**Computed distance to the site's neighbours, maximum gap near the Fermi level and change in volume per atom: point defects in crystals that contain oxygen**

This page collects calculated distance to the site's neighbours, maximum gap near the Fermi level and change in volume per atom for 9 point defects in crystals that contain oxygen. The calculations were carried out in the unnamed code at the r2SCAN+rVV10 level.

| crystal | crystal structure | defect | mean distance to neighbours (Å) | max. gap near the Fermi level (eV) | change in volume (%) |
|---|---|---|---|---|---|
| BaAl2O4 | P6_322 | P-doped, cell of 42 atoms | 2.290 | 3.0 | 5.43 |
| SiO2 | P4_2/mnm | F-doped, cell of 24 atoms | 1.979 | 5.0 | 4.43 |
| Sc2O3 | C2/m | La-doped, cell of 30 atoms | 2.376 | 4.1 | 4.32 |
| NbGaO4 | C2/m | Pb-doped, cell of 36 atoms | 2.267 | 2.0 | 4.28 |
| ZnGeO3 | R-3 | Sb-doped, cell of 40 atoms | 2.057 | 2.7 | 3.19 |
| MnNiHO3 | Cmc2_1 | Au-doped, cell of 24 atoms | 2.150 | 1.3 | 2.76 |
| Nb2O5 | C2/c | Sb-doped, cell of 42 atoms | 1.984 | 3.1 | -0.35 |
| Ta2O5 | C2/c | Ge-doped, cell of 28 atoms | 1.901 | 2.9 | -1.63 |
| CaMo2PbO8 | I-4 | Ta-doped, cell of 24 atoms | 1.868 | 2.2 | -3.53 |

A tendency can be seen for the distance to the site's neighbours to be larger in crystals whose change in volume per atom is larger. An exception is found for F-doped SiO2 and Au-doped MnNiHO3: the change in volume per atom of F-doped SiO2 is larger (4.43 % against 2.76 %), yet its distance to the site's neighbours is smaller (1.979 Å against 2.150 Å).